# Results for crystals that contain silicon: maximum zone-centre phonon frequency without LO shift, density and minimum optical phonon frequency

For 9 crystals that contain silicon I calculated the maximum zone-centre phonon frequency without LO shift, density and minimum optical phonon frequency with PBE, using VASP, and the following table sets out the results.

```
crystal,structure,"max. phonon at Γ, no LO shift (cm⁻¹)",density (g/cm³),min. optical phonon at Γ (cm⁻¹)
LaTaSi2O8,I-4m2,1008.0,5.8,101
Si2PbC3,P3m1,862.4,6.4,101
SiGeSn2O8,Pmmm,845.6,6.0,-72
Ca2TiSiO6,P4/mmm,841.9,4.0,-139
MoSi2,P6_422,405.2,6.2,191
Si2Pb,I-4m2,397.2,5.4,40
HfWSi2,P-6m2,391.3,10.6,107
CoSi,Pmmn,385.2,6.4,173
FeNi2Si,Heusler,278.0,7.4,157
```

If I compare two crystals from the table, the one with the higher minimum optical phonon frequency more often than not has the higher density. I would point to MoSi2 and HfWSi2 as a case that goes against this. Although MoSi2 has the higher minimum optical phonon frequency (191 cm⁻¹, compared with 107 cm⁻¹), its density (6.2 g/cm³) is lower than that of HfWSi2 (10.6 g/cm³). Of the crystals in the table, 3 contain oxygen. Their mean density is 5.3 g/cm³, against 7.1 g/cm³ for the remaining ones. I find the highest density for HfWSi2, at 10.6 g/cm³, and the lowest for Ca2TiSiO6, at 4.0 g/cm³.

In this table I list imaginary phonon frequencies as negative numbers. A negative entry therefore tells us that the structure is not stable in this form. These calculations do not tell me whether all of these crystals can be made, and some of them exist only on paper.